## Table of band gap and density for crystals that contain fluorine

The table lists the band gap and density of 7 crystals that contain fluorine, calculated with PBEsol in CP2K 2026.2.

```
crystal	structure	band gap (eV)	density (g/cm³)
Sr2Ti2As2OF2	I4/mmm	0.00	5.0
W2F5	C2/c	0.00	8.2
NbPF	Cmmm	0.00	4.9
BaZnF4	R-3m	3.43	5.1
PbBPF10	P-62m	5.84	4.0
SrClF	P4/nmm	5.96	4.0
BaBPF10	P-62m	7.19	3.1
```

A near match in density (5.0 g/cm³ for Sr2Ti2As2OF2, 5.1 g/cm³ for BaZnF4) comes with a clear gap in band gap (0.00 eV against 3.43 eV). The band gap mostly falls as the density rises across the table. One exception is BaZnF4. It has a higher density than NbPF, 5.1 g/cm³ against 4.9 g/cm³, but a larger band gap, 3.43 eV against 0.00 eV. With PBEsol, calculated band gaps tend to fall short of measured ones.